## Films that contain oxygen: surface energy and mean nearest-neighbour distance

We report the surface energy and mean nearest-neighbour distance of 6 films that contain oxygen, calculated at the rigid-ion Morse level with LAMMPS.

```
crystal       crystal structure    film  surface energy (J/m²)  mean nearest-neighbour distance (Å)
MgZnO2(110)              P4/mmm   8.4 Å                  1.054                                2.092
MgZn2O3(010)               Imm2  19.6 Å                  1.284                                1.950
ZrO2(001)              I4_1/amd  13.5 Å                  1.690                                2.088
GeO2(100)                rutile  11.1 Å                  2.099                                1.833
ScAlO3(001)                Pnma   5.0 Å                  2.114                                1.885
TiO2(110)              I4_1/amd   4.0 Å                  2.226                                1.793
```

With 2.226 J/m², the surface energy of TiO2(110) is the highest in the set. At the other end, MgZnO2(110) has 1.054 J/m². Crystals with a larger mean nearest-neighbour distance tend to have a lower surface energy. Compared with MgZn2O3(010), ZrO2(001) has a larger mean nearest-neighbour distance (2.088 Å versus 1.950 Å) and yet a higher surface energy (1.690 J/m² versus 1.284 J/m²). For MgZnO2(110) and ZrO2(001), the mean nearest-neighbour distances almost coincide at 2.092 Å and 2.088 Å, while the surface energies are 1.054 J/m² and 1.690 J/m².